Here you find 13 crystals that contain lanthanum with their mean nearest-neighbour distance and formation energy, all calculated with PBEsol using the unnamed plane-wave code.

```
crystal,structure,mean nearest-neighbour distance (Å),formation energy (eV/atom)
LaScNb2O8,Cm,1.96,-3.0939
LaSc2RuO6,R3,2.06,-2.7513
LaYMn2O6,P-3m1,1.99,-2.6091
La2ScBiO6,P4/mmm,2.21,-2.4792
La2BrCl5,Pm,2.93,-2.4588
Cs2LiLaCl6,Fm-3m,2.81,-2.2086
LaCuPO,P4/nmm,2.34,-1.8292
LaHo3N4,Pm-3m,2.47,-1.5445
La3MgO,Pm-3m,2.73,-1.2383
La3Au3As4,I-43d,2.80,-0.9433
LaRhSi3,I4mm,2.52,-0.9123
LaTiPt2,Heusler,2.94,-0.5821
LaCdIr,P-62m,2.89,-0.4755
```

No crystal in the table has a formation energy above that of LaCdIr (-0.4755 eV/atom) or below that of LaScNb2O8 (-3.0939 eV/atom). As a rule, where the formation energy is higher, the mean nearest-neighbour distance is larger too. Among the exceptions I count LaRhSi3 and La2BrCl5. Here the crystal with the higher formation energy, LaRhSi3 (-0.9123 eV/atom against -2.4588 eV/atom), has the smaller mean nearest-neighbour distance (2.52 Å against 2.93 Å). With formation energy values of -2.4792 eV/atom and -2.4588 eV/atom, La2ScBiO6 and La2BrCl5 are hard to tell apart by formation energy. Their mean nearest-neighbour distance separates them clearly, 2.21 Å against 2.93 Å.